For 20 crystals that contain silver, I calculated volume per atom and formation energy with r2SCAN+rVV10 in the unnamed code, and the table collects them.

| crystal | structure | volume per atom (Å³) | formation energy (eV/atom) |
|---|---|---|---|
| Nb4Ag2O11 | C2/m | 13.53 | -2.41 |
| TaNbAg2O6 | R-3 | 12.00 | -2.19 |
| TaAgO3 | Cmcm | 16.89 | -2.07 |
| In2Ag3BiO6 | C2/m | 15.64 | -1.12 |
| K5AgS3 | P-62m | 31.69 | -1.01 |
| AlAgS2 | P3m1 | 18.13 | -0.91 |
| AlGaAg2S4 | Ama2 | 21.19 | -0.72 |
| LiAg3O2 | Ibam | 13.71 | -0.67 |
| InAgS2 | Pna2_1 | 24.27 | -0.61 |
| AgPbSBr | P4/nmm | 34.76 | -0.29 |
| AgPN2 | I-42d | 10.94 | -0.23 |
| AgPbSeBr | P4/nmm | 37.49 | -0.18 |
| AlNi2AgTe4 | I-42m | 26.06 | -0.15 |
| ZrAg | Cmcm | 19.63 | 0.01 |
| InAg4 | P-6m2 | 18.21 | 0.03 |
| MnAg2Sn | Heusler | 18.14 | 0.06 |
| GaCu2Ag4Sn | Amm2 | 16.09 | 0.07 |
| NiCu7Ag2Ir2 | Pmm2 | 12.68 | 0.18 |
| TiTaAg2 | P2/m | 16.98 | 0.27 |
| AgO2 | Cmcm | 11.49 | 0.35 |

No clear trend links formation energy to volume per atom in this set. Mean volume per atom: 26.01 Å³ for the 5 crystals that contain sulfur, 17.30 Å³ for all the others. AgPbSeBr has the largest volume per atom here (37.49 Å³), and AgPN2 the smallest (10.94 Å³).